### Log entry: density of states near the Fermi level, net spin moment per atom, mean nearest-neighbour distance and density of crystals of space group R3m

For 12 crystals of space group R3m I ran r2SCAN calculations in VASP 6.6.1 to get the density of states near the Fermi level, net spin moment per atom, mean nearest-neighbour distance and density. The values are in the table.

| crystal | DOS within 0.2 eV of the Fermi level (states/eV per atom) | net moment per atom (μB) | mean nearest-neighbour distance (Å) | density (g/cm³) |
|---|---|---|---|---|
| FeNi2Pd | 0.964 | 1.20 | 2.51 | 9.50 |
| CoNi2Cu2 | 0.796 | 0.58 | 2.47 | 9.21 |
| MnCo3Ni | 0.702 | 1.97 | 2.48 | 8.43 |
| Fe2Co2Pt | 0.798 | 1.99 | 2.51 | 11.29 |
| HfVSiC | 0.490 | 0.22 | 2.25 | 8.22 |
| Fe2Co2Ni | 0.774 | 1.97 | 2.48 | 8.56 |
| FeCo3Ni | 0.795 | 1.80 | 2.48 | 8.81 |
| VSi4C5 | 0.118 | 0.10 | 1.89 | 3.49 |
| CrCdTe2 | 0.472 | 1.00 | 2.75 | 5.31 |
| CoBiO3 | 0.621 | 0.46 | 1.98 | 8.87 |
| SrTiO2 | 0.780 | 0.00 | 2.05 | 4.22 |
| MnBiO3 | 0.121 | 0.80 | 2.01 | 8.20 |

Crystals with a larger mean nearest-neighbour distance mostly have a larger net spin moment per atom as well, though not in every case. One exception is CrCdTe2: its mean nearest-neighbour distance is larger than that of MnCo3Ni (2.75 Å against 2.48 Å), yet its net spin moment per atom is smaller (1.00 μB against 1.97 μB). FeNi2Pd and Fe2Co2Ni likewise do not fit. I get a larger mean nearest-neighbour distance for FeNi2Pd (2.51 Å) than for Fe2Co2Ni (2.48 Å), and still the net spin moment per atom of FeNi2Pd (1.20 μB) is smaller than that of Fe2Co2Ni (1.97 μB).